Calculations with revPBE+D3(BJ) in VASP supplied the effective hole mass, effective electron mass and band gap shown for the 12 crystals of three elements in this table.

```
crystal   structure  hole mass (mₑ)  electron mass (mₑ)  band gap (eV)
MgSnO2       P2_1/m             1.1                 0.6            1.6
SrCa2F6       P-3m1             2.6                 0.5            7.2
SrMg2F6       P-3m1             3.2                 0.5            6.1
LiBiO2         R-3m             1.2                 0.4            1.3
Al2TeSe         R3m             0.3                 0.4            0.9
Al3Sb2As       Imm2             0.2                 0.4            1.1
KBiO2          R-3m             2.3                 0.4            1.0
RbBiO2         R-3m             1.8                 0.3            0.9
Al4As3P       P-43m             0.3                 0.3            1.3
Al4AsP3       P-43m             0.3                 0.3            1.3
CaZn5O6        P3m1             0.9                 0.2            0.9
Al2SbAs         R3m             0.2                 0.1            0.6
```

As a rule, though with exceptions, a crystal whose effective electron mass is larger also has a larger band gap. Not every pair follows it, however. For Al2TeSe the effective electron mass is 0.4 mₑ and for Al4As3P it is 0.3 mₑ, so Al2TeSe has the larger effective electron mass, but its band gap of 0.9 eV is smaller than the 1.3 eV found for Al4As3P. Of the crystals in the table, SrCa2F6 has the largest band gap, at 7.2 eV, and Al2SbAs has the smallest, at 0.6 eV. revPBE+D3(BJ) typically underestimates band gaps compared with measurement.